### Cohesive energies for a set of crystals that contain sulfur

The table below lists the cohesive energies of 6 crystals that contain sulfur, calculated with r2SCAN in VASP. Structural relaxation was done separately with HSE06+D3, and the relaxed structures were used as input. Unlike the other columns, the mean atomic mass is taken from the formula rather than from the calculations.

```
crystal  structure  cohesive energy (eV/atom)  mean atomic mass (u)
CSO            R3m                       4.99                 20.02
CS2       P4_2/mnm                       4.21                 25.38
SiS2     CdI2 type                       4.14                 30.74
H4CSN2     P-42_1m                       3.89                  9.51
SiSeS         P2/m                       3.86                 46.37
InBiS3         R3m                       3.26                 84.00
```

Mean atomic mass and cohesive energy run roughly against each other: the crystals with a higher mean atomic mass mostly have a lower cohesive energy. A counterexample is given by CS2 and H4CSN2. Although CS2 has the higher mean atomic mass (25.38 u against 9.51 u), a higher cohesive energy is obtained for it (4.21 eV/atom against 3.89 eV/atom). The highest cohesive energy in the table is found for CSO (4.99 eV/atom), and the lowest cohesive energy for InBiS3 (3.26 eV/atom). The mean cohesive energy is 4.36 eV/atom for the 3 crystals that contain carbon and 3.75 eV/atom for all others in the table.